## Table of maximum atomic spin moment and volume per atom for crystals that contain oxygen

Calculated maximum atomic spin moment and volume per atom for 12 crystals that contain oxygen. Method: PBE+U. Code: VASP.

| crystal | structure | max. spin moment of an atom (μB) | volume per atom (Å³) |
|---|---|---|---|
| KVMnO4 | Pnma | 4.6 | 14.5 |
| Ba2MnSO6 | Fm-3m | 4.6 | 12.6 |
| Zn4InFeO7 | P6_3/mmc | 4.3 | 12.5 |
| Al2CdFe2O7 | C2/c | 4.2 | 13.5 |
| Mn3ZnAg4O8 | C2/m | 3.9 | 12.1 |
| ZnCo2Ni9O16 | P-4m2 | 3.0 | 10.2 |
| HfCr2O5 | C2/c | 3.0 | 11.4 |
| V8Cr2O15F5 | Amm2 | 2.9 | 11.1 |
| LiTiCrO4 | Imma | 2.9 | 10.7 |
| Sr5VCr2O10 | I4mm | 2.8 | 14.3 |
| V4CoNiO12 | C2 | 2.7 | 14.0 |
| Sr3Ti4V2O15 | P1 | 1.1 | 12.5 |

Volume per atom shows no clear dependence on maximum atomic spin moment in these rows. The 5 crystals that contain vanadium average 13.3 Å³ in volume per atom. The others average 11.9 Å³. The volume per atom of KVMnO4 is the largest here, 14.5 Å³. That of ZnCo2Ni9O16 is the smallest, 10.2 Å³.